## Formation energy, mean nearest-neighbour distance and density of crystals that contain tin

For 11 crystals that contain tin we calculated formation energy, mean nearest-neighbour distance and density with PBEsol, using the unnamed code, and collected the results in the table. The mean atomic mass is fixed by the chemical formula rather than computed.

| crystal | structure | formation energy (eV/atom) | mean nearest-neighbour distance (Å) | mean atomic mass (u) | density (g/cm³) |
|---|---|---|---|---|---|
| Si2GeSnO8 | P3m1 | -2.0194 | 1.669 | 31 | 2.55 |
| ZrSiGeSnO8 | P-1 | -2.3448 | 1.858 | 37 | 5.84 |
| PdSnF6 | R-3 | -1.8645 | 2.013 | 42 | 4.42 |
| Zn2Cd3Sn3O8 | C2 | -1.1382 | 2.049 | 60 | 6.65 |
| Sn3O4 | P4_2/mbc | -1.4946 | 2.092 | 60 | 6.00 |
| Si3Ge6Sn | Cm | 0.0374 | 2.424 | 64 | 4.63 |
| ZnAu2SnSe4 | Aem2 | -0.1643 | 2.478 | 112 | 7.24 |
| NiCuSn8 | C222 | -0.0952 | 2.702 | 107 | 7.83 |
| CuSn2 | I4/mcm | -0.0027 | 2.815 | 100 | 8.19 |
| CaSnS2 | Cmmm | -1.3470 | 2.843 | 56 | 4.00 |
| SnSe | zinc blende | -0.1201 | 2.881 | 99 | 4.46 |

No crystal here exceeds the mean nearest-neighbour distance of SnSe, which is 2.881 Å, and none falls below that of Si2GeSnO8, which is 1.669 Å. In most pairs, the crystal with the larger mean nearest-neighbour distance also has the higher formation energy. CaSnS2 and Si3Ge6Sn go against this. The mean nearest-neighbour distance is 2.843 Å for CaSnS2 and 2.424 Å for Si3Ge6Sn, while the formation energy is -1.3470 eV/atom for CaSnS2 and 0.0374 eV/atom for Si3Ge6Sn, so CaSnS2 has the lower formation energy despite its larger mean nearest-neighbour distance. Another case that does not fit is SnSe compared with CuSn2. With 2.881 Å, SnSe has a larger mean nearest-neighbour distance than CuSn2 with 2.815 Å, and still the formation energy of SnSe (-0.1201 eV/atom) is lower than that of CuSn2 (-0.0027 eV/atom). CaSnS2 and SnSe have nearly the same mean nearest-neighbour distance (2.843 Å and 2.881 Å) but clearly different formation energies: -1.3470 eV/atom and -0.1201 eV/atom.